Listed below are 9 point defects in crystals that contain indium with their substitution energy and change in volume per atom, as obtained from MACE-MPA-0 calculations in MACE 0.3.16.

\begin{tabular}{lrrrr}
\hline
crystal & crystal structure & defect & substitution energy (eV) & change in volume (\%) \\
\hline
Y6ScInN8 & C2/m & Zr-doped, cell of 32 atoms & -0.50 & -1.5 \\
InNi3 & Cu3Au type & Sb-doped, cell of 32 atoms & -0.70 & -0.3 \\
ThInNi & P-62m & Mg-doped, cell of 27 atoms & 0.57 & -0.2 \\
In4CuAg3Te8 & P-4 & Ge-doped, cell of 32 atoms & 1.11 & -0.1 \\
Al3GaIn2N6 & P3m1 & Zn-doped, cell of 48 atoms & 1.27 & -0.1 \\
Al2InP3 & P3m1 & Zn-doped, cell of 24 atoms & 0.58 & 0.1 \\
GaInAsN & R3m & C-doped, cell of 28 atoms & 1.62 & 0.3 \\
AlInCu2O4 & R-3m & Ge-doped, cell of 32 atoms & 3.84 & 1.0 \\
GaInO3 & P6\_3/mmc & P-doped, cell of 30 atoms & 5.02 & 4.0 \\
\hline
\end{tabular}

The substitution energy is highest for P-doped GaInO3 (5.02 eV) and lowest for Sb-doped InNi3 (-0.70 eV). Crystals with a larger change in volume per atom tend to have a higher substitution energy. An exception is Zn-doped Al2InP3: its change in volume per atom is larger than that of Zn-doped Al3GaIn2N6 (0.1 % against -0.1 %), but its substitution energy is lower (0.58 eV against 1.27 eV). Mean substitution energy: 2.64 eV for the 3 crystals that contain gallium, 0.82 eV for the rest. The defects are neutral. Their energies refer to atoms exchanged with the pure elements.